**Crystals that contain hafnium: band gaps**

We report the band gaps of 10 crystals that contain hafnium. The values were obtained from LDA calculations in the unnamed code. The mean atomic mass follows from the formula alone and does not come from the calculations. Measured band gaps are usually larger than those obtained with LDA.

```
crystal	structure	band gap (eV)	mean atomic mass (u)
Hf2N2O	Cc	2.3	80.20
HfO2	Pnma	3.2	70.16
Hf3Si2	P4/mbm	0.0	118.33
HfB2	P6/mmm	0.0	66.70
SrHfO3	Cmcm	4.0	62.82
Hf2Si	I4/mcm	0.0	128.35
Hf2N2O	P2_1/m	1.0	80.20
HfO2	fluorite	3.7	70.16
HfCl4	P2/c	3.7	64.06
HfSi	CsCl type	0.0	103.29
```

The band gap mostly decreases as the mean atomic mass increases, so a higher mean atomic mass usually means a smaller band gap. Hf2N2O (Cc) and HfB2 run against this tendency. Hf2N2O (Cc) has the higher mean atomic mass of the two (80.20 u against 66.70 u), yet its band gap is larger (2.3 eV against 0.0 eV). Averaged over the 3 crystals that contain silicon, the band gap is 0.0 eV, against 2.6 eV for the rest.